## Computed work function and maximum atomic spin moment for a set of films that contain germanium

Listed: work function and maximum atomic spin moment of 9 films that contain germanium. All values were calculated with LDA in CP2K 2026.2. Geometries: relaxed earlier with PBEsol.

| crystal | crystal structure | film | work function (eV) | max. spin moment of an atom (μB) |
|---|---|---|---|---|
| MnNi2Ge(110) | Heusler | 4.0 Å | 4.186 | 4.2 |
| MnAlGe(100) | P4/nmm | 3.9 Å | 4.367 | 3.4 |
| MgMnGe(100) | P4/nmm | 3.8 Å | 4.020 | 3.4 |
| CaMn2Ge2(100) | I4/mmm | 7.9 Å | 3.885 | 3.3 |
| MnCoGe(11-20) | P6_3/mmc | 4.0 Å | 4.475 | 3.2 |
| MnGe(001) | P2_13 | 4.7 Å | 4.196 | 3.2 |
| Fe3Ge(111) | Cu3Au type | 6.2 Å | 4.619 | 2.4 |
| Fe3Ge2(11-20) | P-6m2 | 3.9 Å | 4.565 | 2.4 |
| FeGe(001) | P2_13 | 4.6 Å | 4.592 | 2.3 |

A tendency is seen for the maximum atomic spin moment to be smaller in crystals whose work function is larger. An exception is MnNi2Ge(110): its work function is larger than that of CaMn2Ge2(100) (4.186 eV against 3.885 eV), yet its maximum atomic spin moment is larger (4.2 μB against 3.3 μB).